**Values of density, formation energy and mean nearest-neighbour distance for crystals that contain zirconium**

With PBEsol in GPAW 26.7.0, the density, formation energy and mean nearest-neighbour distance were calculated for 14 crystals that contain zirconium, and the table collects the results. Only the mean atomic mass is taken directly from the formula.

| crystal | structure | density (g/cm³) | formation energy (eV/atom) | mean nearest-neighbour distance (Å) | mean atomic mass (u) |
|---|---|---|---|---|---|
| ZrO2 | Pbcn | 5.6 | −3.50 | 2.033 | 41 |
| ZrHf2GeO8 | I-42m | 8.3 | −3.10 | 1.949 | 54 |
| ZrSnO4 | Pc | 6.5 | −2.62 | 2.030 | 46 |
| ZrHfSn2O8 | P2_1 | 7.1 | −2.60 | 2.065 | 53 |
| Zr3CN2 | P6_322 | 7.2 | −1.53 | 2.293 | 52 |
| ZrSi | Cmcm | 5.7 | −1.03 | 2.578 | 60 |
| ZrPtSi2 | Pmc2_1 | 8.8 | −0.65 | 2.552 | 86 |
| ZrIrSi2 | Pmc2_1 | 8.9 | −0.62 | 2.525 | 85 |
| ZrTi2NiSi4 | Pm | 4.9 | −0.61 | 2.417 | 45 |
| ZrTaSiGe | Pm | 9.3 | −0.61 | 2.588 | 93 |
| ZrFe2 | cubic Laves | 8.1 | −0.33 | 2.593 | 68 |
| ZrSi4C5 | I-4 | 3.8 | −0.10 | 1.919 | 26 |
| ZrHfAlFe | F-43m | 8.9 | −0.02 | 2.773 | 88 |
| ZrSiGe4Sn2 | Pm | 5.0 | 0.21 | 2.536 | 81 |

No crystal in the table exceeds the mean nearest-neighbour distance of ZrHfAlFe (2.773 Å), and none falls below that of ZrSi4C5 (1.919 Å). The mean nearest-neighbour distance and the mean atomic mass tend to increase together across the table.

The tendency does not hold for ZrTi2NiSi4 and ZrHf2GeO8: the mean nearest-neighbour distance of ZrTi2NiSi4 is larger (2.417 Å against 1.949 Å), but its mean atomic mass, 45 u, is lower than that of ZrHf2GeO8, 54 u. ZrSi and ZrTaSiGe have nearly the same mean nearest-neighbour distance, 2.578 Å and 2.588 Å, but clearly different values of mean atomic mass, 60 u and 93 u.